## On the surface energy and mean nearest-neighbour distance of films that contain aluminium

Below are surface energy and mean nearest-neighbour distance of 12 films that contain aluminium, all computed with SevenNet-0 using SevenNet 0.13.0.

| crystal | crystal structure | film | surface energy (J/m²) | mean nearest-neighbour distance (Å) |
|---|---|---|---|---|
| Sc4AlN5(110) | C2/m | 8.8 Å | 2.3 | 2.04 |
| Ti2AlO5(001) | Cmcm | 19.3 Å | 0.9 | 1.88 |
| Al2NiPt(100) | Pmn2_1 | 6.2 Å | 1.4 | 2.50 |
| Al2In2S5O(100) | C2 | 18.1 Å | 0.4 | 2.23 |
| GaAlN2(100) | P-4m2 | 4.7 Å | 1.9 | 1.85 |
| Sc5AlN6(100) | C2/m | 14.2 Å | 2.2 | 2.13 |
| Al2NiCu(110) | P4/mmm | 6.2 Å | 1.1 | 2.47 |
| AlB2N3(100) | I-4m2 | 5.4 Å | 0.3 | 1.49 |
| AlWN2(11-20) | P3m1 | 9.0 Å | 1.0 | 1.91 |
| Al3Ni(11-20) | R-3m | 4.2 Å | 1.3 | 2.48 |
| Al4CuPt(100) | I422 | 12.3 Å | 1.0 | 2.54 |
| Ga3AlAs4(11-20) | P3m1 | 4.0 Å | 0.4 | 2.44 |

No clear link between the surface energy and the mean nearest-neighbour distance appears here. Values of surface energy run from 0.3 J/m² (AlB2N3(100)) up to 2.3 J/m² (Sc4AlN5(110)). The 5 crystals that contain nitrogen have a mean surface energy of 1.5 J/m², the others one of 0.9 J/m².